**Data: density, mean nearest-neighbour distance and band gap of crystals of two elements**

The table lists density, mean nearest-neighbour distance and band gap for 12 crystals of two elements, calculated with HSE06 in VASP. Unlike the other values, the mean atomic mass is not computed. It is derived from the formula.

```json
[
  {"crystal": "InAg3 (Cu3Au type)", "mean atomic mass (u)": 110, "density (g/cm³)": 9.75, "mean nearest-neighbour distance (Å)": 2.98, "band gap (eV)": 0.0},
  {"crystal": "TiSi2 (I4/mmm)", "mean atomic mass (u)": 35, "density (g/cm³)": 4.13, "mean nearest-neighbour distance (Å)": 2.61, "band gap (eV)": 0.0},
  {"crystal": "YS (rock salt)", "mean atomic mass (u)": 60, "density (g/cm³)": 4.84, "mean nearest-neighbour distance (Å)": 2.75, "band gap (eV)": 0.0},
  {"crystal": "SiSn (P-3m1)", "mean atomic mass (u)": 73, "density (g/cm³)": 4.52, "mean nearest-neighbour distance (Å)": 2.53, "band gap (eV)": 0.9},
  {"crystal": "Li3Sb (Fm-3m)", "mean atomic mass (u)": 36, "density (g/cm³)": 3.43, "mean nearest-neighbour distance (Å)": 2.82, "band gap (eV)": 1.2},
  {"crystal": "SnO2 (fluorite)", "mean atomic mass (u)": 50, "density (g/cm³)": 7.76, "mean nearest-neighbour distance (Å)": 2.19, "band gap (eV)": 1.8},
  {"crystal": "Cu2Se (Pn-3m)", "mean atomic mass (u)": 69, "density (g/cm³)": 4.73, "mean nearest-neighbour distance (Å)": 2.27, "band gap (eV)": 2.9},
  {"crystal": "BaS (NiAs type)", "mean atomic mass (u)": 85, "density (g/cm³)": 4.35, "mean nearest-neighbour distance (Å)": 3.19, "band gap (eV)": 2.9},
  {"crystal": "TeO2 (P4_12_12)", "mean atomic mass (u)": 53, "density (g/cm³)": 5.84, "mean nearest-neighbour distance (Å)": 1.87, "band gap (eV)": 4.2},
  {"crystal": "MgS (R3m)", "mean atomic mass (u)": 28, "density (g/cm³)": 2.07, "mean nearest-neighbour distance (Å)": 2.45, "band gap (eV)": 4.5},
  {"crystal": "ZrO2 (fluorite)", "mean atomic mass (u)": 41, "density (g/cm³)": 6.27, "mean nearest-neighbour distance (Å)": 2.20, "band gap (eV)": 5.0},
  {"crystal": "CN (Pnnm)", "mean atomic mass (u)": 13, "density (g/cm³)": 3.55, "mean nearest-neighbour distance (Å)": 1.42, "band gap (eV)": 5.4}
]
```

The table shows a tendency toward a smaller band gap in crystals with a larger mean nearest-neighbour distance. Against the tendency: mean nearest-neighbour distance 3.19 Å for BaS and 2.61 Å for TiSi2, band gap 2.9 eV and 0.0 eV. The band gap of BaS is thus larger despite its larger mean nearest-neighbour distance. MgS and SnO2 form another exception: MgS has the larger mean nearest-neighbour distance (2.45 Å against 2.19 Å), yet its band gap is larger (4.5 eV against 1.8 eV). The mean nearest-neighbour distance of SnO2 (2.19 Å) is close to that of ZrO2 (2.20 Å). Their band gaps differ clearly: 1.8 eV against 5.0 eV.